The table below lists the energy above the bulk, mean nearest-neighbour distance and layer spacing of 6 sheets that contain germanium, calculated with SevenNet-l3i5+D3(BJ) in SevenNet.

```
crystal	form	energy above the bulk (J/m²)	mean nearest-neighbour distance (Å)	layer spacing (Å)
CdGeCl6	2 layers	0.17	2.3628	5.7253
GeP	3 layers	0.55	2.3543	5.8111
SiGe2P3	2 layers	0.49	2.3131	6.3669
GeAs	2 layers	0.50	2.4667	6.4442
GaGeTe	2 layers	0.33	2.5165	11.5899
GeSnBi4Te8	2 layers	0.48	3.0275	13.8436
```

The largest layer spacing belongs to GeSnBi4Te8 (13.8436 Å), the smallest to CdGeCl6 (5.7253 Å). As a rule, though with some exceptions, the layer spacing is larger for crystals whose mean nearest-neighbour distance is larger. Against this tendency, the layer spacing of CdGeCl6 is smaller than that of SiGe2P3, 5.7253 Å as opposed to 6.3669 Å, even though CdGeCl6 has the larger mean nearest-neighbour distance of the two (2.3628 Å as opposed to 2.3131 Å).